**Computed formation energy, Young's modulus and Debye temperature for crystals of space group Cm**

The table below lists the formation energy, Young's modulus and Debye temperature of 9 crystals of space group Cm, as calculated with PET-MAD-S 1.6 in UPET.

```
crystal        formation energy (eV/atom)  Young's modulus (GPa)  elastic Debye temperature (K)
TaVCN                             -0.8895                    461                          643.7
ZrHf5C5N                          -1.2937                    406                          539.7
ZrHf5C3N3                         -1.5902                    391                          524.9
Nb3W3C5                           -0.3086                    349                          504.0
TaW2SiGe5                         -0.0003                    322                          458.2
Al2Ga4SbAs3P2                     -0.4442                    102                          351.1
Ga6Sb5As                          -0.2595                     78                          260.9
AlIn5SbAs3P2                      -0.3616                     72                          258.0
Zn3CdHgPbSe6                      -0.6499                     46                          187.8
```

The values of Young's modulus are bounded by those of TaVCN and Zn3CdHgPbSe6, at 461 GPa and 46 GPa respectively. The sequence of crystals is the same whether they are arranged by Young's modulus or by Debye temperature. The 4 crystals that contain carbon have a mean Young's modulus of 402 GPa, compared with 124 GPa for the others.